Calculated substitution energy and density of states near the Fermi level for point defects in crystals that contain strontium

Substitution energy and density of states near the Fermi level were calculated for 20 point defects in crystals that contain strontium with PBEsol in GPAW and are collected below.

```
crystal,crystal structure,defect,substitution energy (eV),DOS within 0.4 eV of the Fermi level (states/eV per atom)
SrGa2CdPd,Cmme,"Mg-doped, cell of 30 atoms",0.05,0.5
Ba3SrSi8,C2/m,"In-doped, cell of 36 atoms",0.29,0.4
SrNiCuAs2,I-4m2,"Bi-doped, cell of 25 atoms",0.91,0.4
SrSi2,CdI2 type,"Sb-doped, cell of 27 atoms",0.48,0.3
SrZrB4C4,P4/m,"Y-doped, cell of 40 atoms",-1.26,0.1
SrAlSi,P-6m2,"Ga-doped, cell of 24 atoms",0.05,0.4
BaSrBi6,P4/mmm,"Lu-doped, cell of 32 atoms",0.94,0.6
SrAl4,I4/mmm,"In-doped, cell of 25 atoms",-0.03,0.3
SrAuSi3,I4mm,"Pd-doped, cell of 25 atoms",-0.84,0.3
BaSrPt2As2,P-3m1,"Lu-doped, cell of 24 atoms",0.44,0.5
SrMnCoAs2,I-4m2,"Ni-doped, cell of 25 atoms",-0.45,0.7
SrAg4BiSb,R3m,"Cd-doped, cell of 28 atoms",0.15,0.2
SrScB4C4,P4/m,"W-doped, cell of 40 atoms",4.63,0.1
RbSr3AsSe2,P4/mmm,"Te-doped, cell of 28 atoms",-1.53,0.2
SrGa2,P6/mmm,"K-doped, cell of 24 atoms",1.54,0.5
SrPdPtAs2,Cmme,"Zn-doped, cell of 30 atoms",0.64,0.4
SrAl2Si2,P-3m1,"Cd-doped, cell of 30 atoms",0.59,0.2
SrTl,P4/mmm,"K-doped, +2.4% biaxial strain in the (001) plane, cell of 32 atoms",1.03,0.6
BaSrAlGa3,P3m1,"La-doped, cell of 24 atoms",-0.42,0.6
SrPd2Ge2,I4/mmm,"Si-doped, cell of 25 atoms",-0.14,0.5
```

The table gives no clear link between density of states near the Fermi level and substitution energy. The highest substitution energy belongs to W-doped SrScB4C4 (4.63 eV) and the lowest to Te-doped RbSr3AsSe2 (-1.53 eV). The defects are neutral. Their energies refer to atoms exchanged with the pure elements.